Summary of mean nearest-neighbour distance, density of states near the Fermi level and work function across films that contain lutetium

This table holds mean nearest-neighbour distance, density of states near the Fermi level and work function of 12 films that contain lutetium, each computed with PBEsol using VASP.

```
crystal          crystal structure                     film  mean nearest-neighbour distance (Å)  DOS within 0.2 eV of the Fermi level (states/eV per atom)  work function (eV)
Lu2ScB6(11-20)                   –  10 Å, Sc at the surface                                 2.01                                                      0.459               3.755
Lu2YB6(11-20)                    –   10 Å, Y at the surface                                 2.02                                                      0.445               3.004
LuB2(11-20)                      –  10 Å, Lu at the surface                                 2.03                                                      0.412               3.452
LuNi4As2(001)             P4_2/mnm                    5.6 Å                                 2.37                                                      0.981               4.351
LuScPCl(11-20)                 R3m                    7.6 Å                                 2.58                                                      0.562               3.209
Lu2Al2SiGe(100)               Imm2                    4.0 Å                                 2.61                                                      0.797               3.813
LuS(110)                 rock salt                    9.4 Å                                 2.61                                                      0.691               3.173
LuYPCl(11-20)                  R3m                    7.8 Å                                 2.66                                                      0.516               3.078
LaLuSe2(110)                     –   8 Å, Lu at the surface                                 2.84                                                      0.662               3.388
Lu2ScAg3(110)                    –   7 Å, Lu at the surface                                 2.88                                                      0.925               3.639
Lu2Mg3Sc(11-20)                  –  10 Å, Sc at the surface                                 3.14                                                      1.589               3.357
Lu2YMg3(11-20)                   –   10 Å, Y at the surface                                 3.21                                                      1.468               3.171
```

Lu2YMg3(11-20) has the largest mean nearest-neighbour distance (3.21 Å), Lu2ScB6(11-20) the smallest (2.01 Å). Crystals with a larger mean nearest-neighbour distance mostly have a higher density of states near the Fermi level. Not every pair follows this. For LuYPCl(11-20) the mean nearest-neighbour distance is 2.66 Å, for LuNi4As2(001) it is 2.37 Å, yet the density of states near the Fermi level of LuYPCl(11-20), at 0.516 states/eV per atom, is lower than the 0.981 states/eV per atom of LuNi4As2(001). Likewise, LuB2(11-20) has a larger mean nearest-neighbour distance than Lu2ScB6(11-20) (2.03 Å against 2.01 Å) while its density of states near the Fermi level (0.412 states/eV per atom) is lower than that of Lu2ScB6(11-20) (0.459 states/eV per atom).